# Crystals that contain zinc and their band gaps

We calculated band gaps for 10 crystals that contain zinc with DD-RSH-CAM, using VASP, and put the results in the table below. All structures had already been relaxed with PBEsol before these calculations. Just to be clear, the mean atomic mass comes from the formula, not from the calculations.

| crystal | structure | band gap (eV) | mean atomic mass (u) |
|---|---|---|---|
| ZnAu2SiS4 | I-4 | 1.889 | 76.96 |
| ZnIn2Se4 | P-42m | 2.006 | 87.27 |
| Mg2ZnAl3Sb3Te3 | Cm | 2.184 | 78.58 |
| ZnIn2Se2S2 | Cmm2 | 2.208 | 73.87 |
| ZnAlAsS | R3m | 2.445 | 49.84 |
| ZnIn2S4 | P-42m | 2.924 | 60.47 |
| ZnCu2SiS4 | I-4 | 3.479 | 43.60 |
| ZnO | rock salt | 3.746 | 40.69 |
| MgZnO2 | I-42d | 5.357 | 30.42 |
| MgZnAl2Ga2O8 | Imm2 | 7.114 | 29.36 |

Crystals with a higher mean atomic mass mostly have a smaller band gap. One exception is ZnIn2Se4 against ZnAu2SiS4: ZnIn2Se4 has the higher mean atomic mass (87.27 u versus 76.96 u), but its band gap is larger, 2.006 eV versus 1.889 eV.

MgZnAl2Ga2O8 has the largest band gap here, 7.114 eV. At the other end is ZnAu2SiS4, with 1.889 eV. Averaged over the 3 crystals that contain oxygen, band gap comes to 5.406 eV. For all the others it's 2.448 eV.